Comparing band gaps in crystals of space group I-42m that contain oxygen

We calculated the band gaps of 8 crystals of space group I-42m that contain oxygen with PBEsol, using CP2K 2026.2. The results are shown in the table below. Before these calculations, the crystal structures had been relaxed with r2SCAN. Unlike the other columns, the mean atomic mass needs no calculation of this kind. We can work it out from the formula alone.

| crystal | mean atomic mass (u) | band gap (eV) |
|---|---|---|
| ZrHf3O8 | 62.89 | 4.499 |
| SrCaHf2O6 | 58.07 | 4.227 |
| HfSn3O8 | 55.22 | 1.839 |
| LaLuGa2O6 | 54.93 | 3.644 |
| HfAl2PbO6 | 53.56 | 2.292 |
| LaLuTi2O6 | 50.56 | 0.000 |
| BaNbAl2O6 | 38.02 | 0.000 |
| ZrTi3O8 | 30.23 | 2.485 |

There is a tendency in the table: where the band gap is larger, the mean atomic mass is usually higher as well. It is a tendency, not a strict law, so some crystals may not follow it. One exception is given by ZrTi3O8 and HfSn3O8, with values of band gap of 2.485 eV and 1.839 eV and values of mean atomic mass of 30.23 u and 55.22 u. Here the crystal with the larger band gap, ZrTi3O8, has the lower mean atomic mass.